### Mean nearest-neighbour distance and formation energy in crystals of space group R-3m

This table covers 11 crystals of space group R-3m. Its columns give the mean nearest-neighbour distance and formation energy. The numbers come from AM05 calculations run in SIESTA. The mean atomic mass was not computed by the program. It is simply worked out from the formula.

| crystal | mean nearest-neighbour distance (Å) | mean atomic mass (u) | formation energy (eV/atom) |
|---|---|---|---|
| Mg3ZnO4 | 2.1192 | 25 | −2.4229 |
| Mg3ZnGe2O8 | 1.8859 | 29 | −2.1001 |
| Cd2NF | 2.3798 | 64 | −0.5607 |
| Co3Ru2Si10 | 2.2945 | 44 | −0.4784 |
| TiRh | 2.6252 | 75 | −0.4662 |
| Cd2AsCl | 2.7939 | 84 | −0.3375 |
| Cd2PCl | 2.7241 | 73 | −0.3374 |
| Li3In2 | 2.8451 | 50 | −0.3111 |
| Cd2SbCl | 2.9377 | 96 | −0.2366 |
| SrLa | 3.8482 | 113 | 0.1108 |
| Ga4C3 | 2.0122 | 45 | 0.5256 |

The mean nearest-neighbour distance is largest for SrLa. Its value is 3.8482 Å. The mean nearest-neighbour distance is smallest for Mg3ZnGe2O8. Its value is 1.8859 Å. The mean atomic mass and the mean nearest-neighbour distance tend to move together. Where the mean atomic mass is higher, the mean nearest-neighbour distance is usually larger too. A few crystals may not follow this. Be careful with this trend. For TiRh, the mean atomic mass is 75 u and the mean nearest-neighbour distance is 2.6252 Å. For Li3In2, the mean atomic mass is 50 u and the mean nearest-neighbour distance is 2.8451 Å. Here the higher mean atomic mass comes with a mean nearest-neighbour distance that is smaller. In Cd2PCl 2.7241 Å, Cd2AsCl 2.7939 Å, Cd2SbCl 2.9377 Å, the other elements stay the same. Only one element moves down a group. The mean nearest-neighbour distance goes up at every step of this series.